The distance to the site's neighbours, maximum atomic spin moment and gap between filled and empty levels of point defects in crystals that contain indium as calculated

This table holds calculated distance to the site's neighbours, maximum atomic spin moment and gap between filled and empty levels for 6 point defects in crystals that contain indium. I ran the calculations in the unnamed plane-wave code at the HSE06 level.

| crystal | crystal structure | defect | mean distance to neighbours (Å) | max. spin moment of an atom (μB) | gap between filled and empty levels (eV) |
|---|---|---|---|---|---|
| In2Si2O7 | C2/m | Mn-doped, cell of 33 atoms | 2.05 | 3.546 | 3.25 |
| InGaZnO4 | R3m | Mn-doped, cell of 28 atoms | 2.06 | 4.280 | 1.68 |
| AgInTe2 | I-42d | Sb-doped, cell of 32 atoms | 2.81 | 0.328 | 0.34 |
| InN | wurtzite | 4.17% Mn | 2.03 | 3.546 | 0.50 |
| In2O3 | R-3c | 3.57% Au | 2.21 | 0.942 | 1.65 |
| InP | wurtzite | Nb-doped, cell of 36 atoms | 2.49 | 1.243 | 0.98 |

The distance to the site's neighbours of Sb-doped AgInTe2, 2.81 Å, is the largest in the table, and that of InN with 4.17% Mn, 2.03 Å, is the smallest. I find that a larger maximum atomic spin moment usually goes with a smaller distance to the site's neighbours here.

The tendency does not hold for Mn-doped InGaZnO4 and InN with 4.17% Mn. The maximum atomic spin moment of Mn-doped InGaZnO4 is larger (4.280 μB against 3.546 μB), but its distance to the site's neighbours (2.06 Å) is larger than that of InN with 4.17% Mn (2.03 Å). Averaged over the 3 crystals that contain oxygen, the distance to the site's neighbours is 2.11 Å. For the rest it is 2.44 Å.